**Point defects in crystals that contain potassium and their maximum gap near the Fermi level and maximum atomic spin moment**

The table lists the maximum gap near the Fermi level and maximum atomic spin moment of 21 point defects in crystals that contain potassium. All values were calculated with PBE in CP2K. Before these calculations, the structures were relaxed with PBEsol.

| crystal | crystal structure | defect | max. gap near the Fermi level (eV) | max. spin moment of an atom (μB) |
|---|---|---|---|---|
| KMnF3 | cubic perovskite | Cu-doped, cell of 40 atoms | 1.9 | 4.8 |
| KAgO | I4/mmm | Co-doped, cell of 36 atoms | 0.8 | 1.8 |
| KNbO3 | R3m | Hf-doped, cell of 35 atoms | 2.0 | 0.1 |
| K6MnSe4 | P6_3mc | Se vacancy (7-fold site), cell of 43 atoms | 0.9 | 4.8 |
| KLaC4 | C2 | La vacancy, cell of 23 atoms | 2.2 | 0.2 |
| KCrAs2S7 | C2 | Te-doped, cell of 33 atoms | 0.6 | 3.0 |
| RbKSn2O3 | R-3m | Sn vacancy, cell of 27 atoms | 1.8 | 0.0 |
| K3Sb | Fm-3m | Sb vacancy, cell of 31 atoms | 0.3 | 0.1 |
| RbKAlAgF6 | F-43m | K vacancy, cell of 39 atoms | 3.7 | 0.2 |
| K2TaNbO6 | P4/mmm | O interstitial, cell of 31 atoms | 0.5 | 1.4 |
| K2PdBr4 | P4/mmm | 25% Cu | 1.5 | 0.4 |
| KNiPS4 | P4_2/mnm | Ba-doped, cell of 28 atoms | 0.4 | 0.3 |
| K4BrCl3 | R-3m | Cl vacancy (site 2 of 2), +1% biaxial strain in the (0001) plane, cell of 31 atoms | 3.6 | 0.2 |
| K2V2MnO7 | P-42_1m | K vacancy, cell of 23 atoms | 0.7 | 4.6 |
| K4HgAsP | R3m | Si-doped, cell of 28 atoms | 0.5 | 0.6 |
| K2GeAs2 | Ibam | As vacancy, cell of 29 atoms | 0.5 | 0.2 |
| RbKAl2F8 | Cmmm | F interstitial, cell of 25 atoms | 6.1 | 0.6 |
| KLaTi2O6 | Pmm2 | N-doped, cell of 40 atoms | 0.7 | 0.8 |
| K3Ta2NbO9 | P4/mmm | O vacancy (site 2 of 4), cell of 29 atoms | 1.8 | 0.0 |
| KClO3 | R3m | Sr-doped, cell of 35 atoms | 4.5 | 0.2 |
| K5CuSb2 | R-3m | 25% Pb, +1.2% biaxial strain in the (0001) plane | 0.2 | 0.5 |

The F interstitial in RbKAl2F8 has the largest maximum gap near the Fermi level, at 6.1 eV, and K5CuSb2 with 25% Pb the smallest, at 0.2 eV. In this set, the maximum atomic spin moment does not follow the maximum gap near the Fermi level in any clear way. The 3 crystals that contain fluorine have a mean maximum gap near the Fermi level of 3.9 eV. The others have a mean of 1.3 eV.